Below you find the volume per atom and density for 12 crystals that contain mercury. The numbers are calculated values. We used vdW-DF-cx in SIESTA.

```json
[
  {"crystal": "YHg (CsCl type)", "volume per atom (Å³)": 24.20, "density (g/cm³)": 9.9},
  {"crystal": "HgPbS2 (Amm2)", "volume per atom (Å³)": 24.01, "density (g/cm³)": 8.2},
  {"crystal": "HgPdS2 (P3m1)", "volume per atom (Å³)": 19.32, "density (g/cm³)": 8.0},
  {"crystal": "Hg2PI (R3m)", "volume per atom (Å³)": 31.41, "density (g/cm³)": 7.4},
  {"crystal": "CdHgSeS (R3m)", "volume per atom (Å³)": 26.60, "density (g/cm³)": 6.6},
  {"crystal": "CdHgSeS (Pmm2)", "volume per atom (Å³)": 26.75, "density (g/cm³)": 6.6},
  {"crystal": "Cd2HgSe3 (I-4m2)", "volume per atom (Å³)": 29.47, "density (g/cm³)": 6.2},
  {"crystal": "AlHgSbSe (R3m)", "volume per atom (Å³)": 29.53, "density (g/cm³)": 6.0},
  {"crystal": "MgHgTeSe (R3m)", "volume per atom (Å³)": 31.58, "density (g/cm³)": 5.7},
  {"crystal": "Cd2HgS3 (I-4m2)", "volume per atom (Å³)": 25.72, "density (g/cm³)": 5.6},
  {"crystal": "Cs4ZnHgCl8 (Pm)", "volume per atom (Å³)": 33.32, "density (g/cm³)": 3.8},
  {"crystal": "Rb4ZnHgCl8 (Pm)", "volume per atom (Å³)": 31.19, "density (g/cm³)": 3.4}
]
```

The density and the volume per atom mostly move in opposite directions here. Where the density is higher, the volume per atom is usually smaller. The tendency does not always hold. For Hg2PI the density is 7.4 g/cm³, for Cd2HgS3 it is 5.6 g/cm³. The volume per atom of Hg2PI is 31.41 Å³, which is larger than the 25.72 Å³ of Cd2HgS3.

For Hg2PI, each atom takes up more space than in Cd2HgS3. Still, Hg2PI comes out denser. This is because its mean atomic mass, 139.76 u, is higher than the 86.93 u of Cd2HgS3. Density is mean atomic mass over volume per atom, so this settles it. The highest density belongs to YHg (9.9 g/cm³). The lowest density belongs to Rb4ZnHgCl8 (3.4 g/cm³).